Calculated Fermi velocity, entropy at 298 K and linear thermal expansion coefficient at 300 K for crystals that contain mercury

I ran PBEsol calculations in VASP 6.6.1 for 7 crystals that contain mercury, and the table collects the resulting Fermi velocity, entropy at 298 K and linear thermal expansion coefficient at 300 K.

| crystal | structure | mean Fermi velocity (×10⁵ m/s) | entropy at 298 K (J/(K·mol of atoms)) | linear thermal expansion at 300 K (×10⁻⁶/K) |
|---|---|---|---|---|
| MgHgTeSe | R3m | 4.486 | 44 | 3.9 |
| ZnHgTeSe | R3m | 5.626 | 46 | 6.0 |
| Hf2Hg | I4/mmm | 3.675 | 46 | 8.3 |
| CdHgTeSe | R3m | 5.353 | 48 | 4.6 |
| Hg2Pd | P4/mmm | 8.084 | 50 | 11.7 |
| CaHg2 | P6/mmm | 5.985 | 51 | 29.9 |
| Hg2Ge | antifluorite | 9.567 | 59 | 23.0 |

In most cases, a crystal whose Fermi velocity is higher also has an entropy at 298 K that is higher. An example that does not fit is MgHgTeSe against Hf2Hg: 4.486 ×10⁵ m/s against 3.675 ×10⁵ m/s in Fermi velocity, but 44 J/(K·mol of atoms) against 46 J/(K·mol of atoms) in entropy at 298 K, so the entropy at 298 K of MgHgTeSe is lower. At the top end of the Fermi velocity column sits Hg2Ge with 9.567 ×10⁵ m/s. At the bottom end sits Hf2Hg with 3.675 ×10⁵ m/s.